**Crystals of space group R3m that contain arsenic: formation energy, density and volume per atom**

Each of the 14 crystals of space group R3m that contain arsenic in the table was calculated with MACE-MPA-0 using MACE 0.3.16, and the columns give their formation energy, density and volume per atom.

```
crystal      formation energy (eV/atom)  density (g/cm³)  volume per atom (Å³)
ZnHgAsBr                          −0.25             5.69                  30.7
Al2In3BiAs4                       −0.19             5.26                  28.6
GaIn3As4                          −0.25             5.23                  28.3
AlIn3As4                          −0.28             4.98                  28.0
In5As2P3                          −0.23             4.87                  27.8
LuYBiAs                           −1.15             8.35                  27.2
Al4BiSbAs2                        −0.21             4.52                  27.0
Al3Ga2SbAs4                       −0.37             4.35                  24.5
Al3InAs3P                         −0.42             3.90                  24.0
AlGaIn2As3N                       −0.10             5.13                  22.9
AlGaAsP                           −0.46             3.81                  22.1
Ga5As2P3                          −0.39             4.47                  21.9
Al5As2P3                          −0.57             2.89                  21.7
BeGeAs2                           −0.13             4.74                  20.3
```

The density ranges from 2.89 g/cm³ for Al5As2P3 to 8.35 g/cm³ for LuYBiAs. There is a general tendency in the table for the volume per atom to be larger when the density is higher. BeGeAs2 and Al3InAs3P go against this trend. BeGeAs2 has the higher density of the two (4.74 g/cm³ against 3.90 g/cm³), yet its volume per atom, 20.3 Å³, is smaller than that of Al3InAs3P, 24.0 Å³. One more exception involves LuYBiAs and GaIn3As4. If we compare the two, the density of LuYBiAs is higher, 8.35 g/cm³ against 5.23 g/cm³. Its volume per atom, however, is smaller: 27.2 Å³ for LuYBiAs and 28.3 Å³ for GaIn3As4. The density of a crystal is its mean atomic mass divided by its volume per atom. With the mass in u and the volume in Å³, multiplying by 1.6605 gives the density in g/cm³. Only one element differs between the members of the series Al5As2P3 2.89 g/cm³, Ga5As2P3 4.47 g/cm³, In5As2P3 4.87 g/cm³, moving down a group, and the density increases throughout.